This table gives the volume per atom and net spin moment per atom of 13 crystals of space group Pm that contain phosphorus. The values come from PBE calculations run in VASP. The column with the mean atomic mass comes from the formula alone.

```
crystal      volume per atom (Å³)  net moment per atom (μB)  mean atomic mass (u)
Fe3Co3AsP2                  11.36                     0.698                 53.47
Cr12B3As2P4                 11.67                     0.396                 44.29
Ti3Fe5P4                    11.84                     0.000                 45.56
Cr2CoP3                     12.03                     0.078                 42.64
Ti3Ni5P4                    12.18                     0.000                 46.75
MnCr2P3                     12.19                     0.514                 41.98
NbNi3P2                     12.28                     0.000                 55.16
ScZrMn12P7                  12.34                     0.220                 48.20
Lu2Ni12AsP6                 12.39                     0.000                 62.62
LuScMn12P7                  12.47                     0.233                 52.19
Fe3Rh3AsP2                  13.05                     0.694                 68.13
Fe3Ir3AsP2                  13.32                     0.684                 97.90
La2Mn3Cu9P7                 14.77                     0.213                 58.64
```

In the series Fe3Co3AsP2 0.698 μB, Fe3Rh3AsP2 0.694 μB, Fe3Ir3AsP2 0.684 μB, only one element changes, moving down its group. The net spin moment per atom decreases every time. In this table, the net spin moment per atom does not follow the mean atomic mass in any clear way. Cr2CoP3 and MnCr2P3 have nearly the same mean atomic mass, at 42.64 u and 41.98 u. Their values of the net spin moment per atom differ clearly, at 0.078 μB and 0.514 μB. For the 3 crystals that contain nickel, the net spin moment per atom averages 0.000 μB. For all others it averages 0.373 μB.